Calculated effective hole mass, effective electron mass, density and mean nearest-neighbour distance for 8 crystals of four elements. Method PBE, program VASP 6.6.1.

| crystal | structure | hole mass (mₑ) | electron mass (mₑ) | density (g/cm³) | mean nearest-neighbour distance (Å) |
|---|---|---|---|---|---|
| MgZn3HgTe5 | R3m | 0.16 | 0.054 | 5.510 | 2.7095 |
| Cd10TeSe8S | C222 | 0.15 | 0.055 | 5.300 | 2.6661 |
| Al5In3As2P6 | C2 | 0.25 | 0.389 | 3.612 | 2.4399 |
| Ti2AgSbO6 | R3 | 1.54 | 1.310 | 5.109 | 1.9861 |
| YSc2Al3O9 | Cmmm | 0.72 | 0.742 | 4.496 | 1.9320 |
| Al4BiAs3O12 | R3m | 1.47 | 0.617 | 5.234 | 1.8560 |
| AlInBN3 | P3m1 | 0.57 | 0.256 | 4.997 | 1.7750 |
| SiSnCO6 | P2 | 2.51 | 0.712 | 3.519 | 1.5310 |

In most rows a larger mean nearest-neighbour distance goes with a smaller effective hole mass. Ti2AgSbO6 vs AlInBN3: the mean nearest-neighbour distance of Ti2AgSbO6 is larger (1.9861 Å vs 1.7750 Å), its effective hole mass larger (1.54 mₑ vs 0.57 mₑ). Contrary to the trend. Range of mean nearest-neighbour distance: from 1.5310 Å for SiSnCO6 to 2.7095 Å for MgZn3HgTe5.

Volumes from PBE tend to be slightly larger than measured ones, which makes the densities slightly too low.